**Maximum atomic spin moments of crystals of space group P6/mmm**

Calculated maximum atomic spin moments of 15 crystals of space group P6/mmm. Method PBEsol, program Quantum ESPRESSO 7.5. Mean atomic mass: from the formula, not from the calculations.

<table>
<tr><th>crystal</th><th>max. spin moment of an atom (μB)</th><th>mean atomic mass (u)</th></tr>
<tr><td>LaMn2Ag3</td><td>3.59</td><td>95.4</td></tr>
<tr><td>Li3LaMn2</td><td>3.51</td><td>44.9</td></tr>
<tr><td>LaMn2Ni3</td><td>3.01</td><td>70.8</td></tr>
<tr><td>CaMg9Fe2</td><td>2.52</td><td>30.9</td></tr>
<tr><td>MgMn6Sn6</td><td>2.31</td><td>82.0</td></tr>
<tr><td>ScCo5</td><td>1.58</td><td>56.6</td></tr>
<tr><td>YCo5</td><td>1.57</td><td>63.9</td></tr>
<tr><td>LaCo5</td><td>1.53</td><td>72.3</td></tr>
<tr><td>NbFe6Ge6</td><td>1.42</td><td>66.4</td></tr>
<tr><td>CaCd9Co2</td><td>1.34</td><td>97.5</td></tr>
<tr><td>VCo6Ge6</td><td>0.83</td><td>64.6</td></tr>
<tr><td>YNi5</td><td>0.37</td><td>63.7</td></tr>
<tr><td>ScNi5</td><td>0.37</td><td>56.4</td></tr>
<tr><td>LaNi5</td><td>0.36</td><td>72.1</td></tr>
<tr><td>Y3Ni13B2</td><td>0.23</td><td>58.4</td></tr>
</table>

LaMn2Ag3 tops the table in maximum atomic spin moment with 3.59 μB, and Y3Ni13B2 comes last with 0.23 μB. Maximum atomic spin moment and mean atomic mass show no clear relation in this table.